**A survey of maximum atomic spin moment and band gap in films with (11-20) faces**

For 16 films with (11-20) faces, the maximum atomic spin moment and band gap were calculated with HSE06, using VASP. The results are collected in the table that follows. The geometries were not optimised in these calculations but taken from an earlier relaxation with PBEsol.

| crystal | crystal structure | film | max. spin moment of an atom (μB) | band gap (eV) |
|---|---|---|---|---|
| KGdS2(11-20) | R-3m | 4.0 Å | 6.88 | 3.8 |
| LaGdO3(11-20) | – | 7 Å, La at the surface | 6.84 | 3.6 |
| SrEuAsI(11-20) | R3m | 4.5 Å | 6.75 | 1.7 |
| Gd2O3(11-20) | – | 7 Å, Gd at the surface | 6.85 | 3.7 |
| VSe(11-20) | – | 7 Å, Se at the surface | 2.55 | 0.0 |
| GdScO3(11-20) | – | 7 Å, Sc at the surface | 6.84 | 4.1 |
| CrTe(11-20) | NiAs type | 10.1 Å | 3.92 | 0.0 |
| GdGaO3(11-20) | – | 7 Å, Ga at the surface | 6.84 | 3.1 |
| MnHgTeSe(11-20) | P3m1 | 8.8 Å | 4.49 | 1.3 |
| YTiC(11-20) | – | 7 Å, Ti at the surface | 0.83 | 0.0 |
| Cr2SbTe(11-20) | P-6m2 | 6.0 Å | 3.89 | 0.0 |
| MnCdTe2(11-20) | P3m1 | 9.0 Å | 4.50 | 2.1 |
| CrAgTe2(11-20) | P-3m1 | 8.3 Å | 3.64 | 0.0 |
| CsTmS2(11-20) | R-3m | 4.0 Å | 1.96 | 3.5 |
| Cs2TiPCl(11-20) | P-6m2 | 6.4 Å | 0.85 | 1.4 |
| MnTe(11-20) | wurtzite | 4.4 Å | 4.55 | 2.5 |

- Of all the entries, KGdS2(11-20) shows the largest maximum atomic spin moment and YTiC(11-20) the smallest: 6.88 μB against 0.83 μB.
- Broadly speaking, maximum atomic spin moment and band gap increase together in this table.
- The tendency does not hold everywhere. For MnHgTeSe(11-20), the maximum atomic spin moment is 4.49 μB, above the 1.96 μB of CsTmS2(11-20), but the band gap of MnHgTeSe(11-20), 1.3 eV, is smaller than that of CsTmS2(11-20), 3.5 eV.
- For the 5 members of the table that contain gadolinium, the mean maximum atomic spin moment comes to 6.85 μB. The other crystals reach a mean of 3.45 μB.